### The ionisation energy, surface energy, mean nearest-neighbour distance and band gap of films that contain silver

The table lists 8 films that contain silver. For each one it gives the ionisation energy, surface energy, mean nearest-neighbour distance and band gap. All values were calculated with r2SCAN in the unnamed code.

| crystal | crystal structure | film | ionisation energy (eV) | surface energy (J/m²) | mean nearest-neighbour distance (Å) | band gap (eV) |
|---|---|---|---|---|---|---|
| TlAgTe(010) | Pnma | 4.8 Å | 3.909 | 0.257 | 2.892 | 0.714 |
| Ag2SiTe3(010) | Cmc2_1 | 7.6 Å | 5.357 | 0.168 | 2.558 | 1.314 |
| InAgSe2(110) | I-42d | 6.4 Å | 5.908 | 0.353 | 2.557 | 1.753 |
| InAgS2(010) | Pna2_1 | 16.3 Å | 6.027 | 0.419 | 2.470 | 1.326 |
| BaTiAg2S4(010) | I222 | 10.5 Å | 5.650 | 0.283 | 2.434 | 1.046 |
| Ga2AgAsSe2(100) | I-4m2 | 4.0 Å | 4.544 | 0.405 | 2.376 | 0.368 |
| AgGaS2(110) | I-42d | 14.0 Å | 6.219 | 0.462 | 2.319 | 2.013 |
| CoAgO2(11-20) | R-3m | 4.3 Å | 4.833 | 1.768 | 1.900 | 0.189 |

At the top for band gap stands AgGaS2(110), with 2.013 eV. At the bottom stands CoAgO2(11-20), with 0.189 eV. As a rule, the ionisation energy goes up with the band gap. It is a tendency, not a law. Not every crystal fits. TlAgTe(010) has a larger band gap than CoAgO2(11-20), 0.714 eV against 0.189 eV. Yet its ionisation energy is lower, 3.909 eV against 4.833 eV. The 3 crystals that contain sulfur have a mean band gap of 1.462 eV. The others average 0.868 eV.